Films with (100) faces that contain arsenic, work function, surface energy, band gap and mean nearest-neighbour distance

The 8 films with (100) faces that contain arsenic in the table are listed with their work function, surface energy, band gap and mean nearest-neighbour distance. These were obtained from calculations with PBE in GPAW 26.7.0.

```
crystal          crystal structure    film  work function (eV)  surface energy (J/m²)  band gap (eV)  mean nearest-neighbour distance (Å)
Ga5Sb2As3(100)                  C2   4.7 Å                4.11                   0.76            0.0                                 2.59
GeAs(100)                     I4mm   9.3 Å                4.80                   0.54            0.0                                 2.52
TiSnAs2Te2(100)               Imm2   7.3 Å                4.58                   0.18            0.0                                 2.67
Pd2PbAs2(100)               P4/nmm   6.6 Å                4.34                   0.53            0.0                                 2.59
Nb2AsP(100)                   Imm2  10.2 Å                4.57                   2.36            0.0                                 2.51
Cs2ZrAsP(100)                 Immm  10.4 Å                2.79                   0.20            0.0                                 2.92
TaAs(100)                   I4_1md   8.7 Å                4.76                   2.26            0.0                                 2.58
K2PdAs2(100)                  Cmcm   9.9 Å                2.89                   0.35            0.0                                 2.81
```

The mean nearest-neighbour distance tends to fall as the surface energy rises. Compare Ga5Sb2As3(100) with GeAs(100): the surface energy is 0.76 J/m² and 0.54 J/m², so Ga5Sb2As3(100) has the higher surface energy. The mean nearest-neighbour distance of Ga5Sb2As3(100) (2.59 Å) is nevertheless larger than that of GeAs(100) (2.52 Å).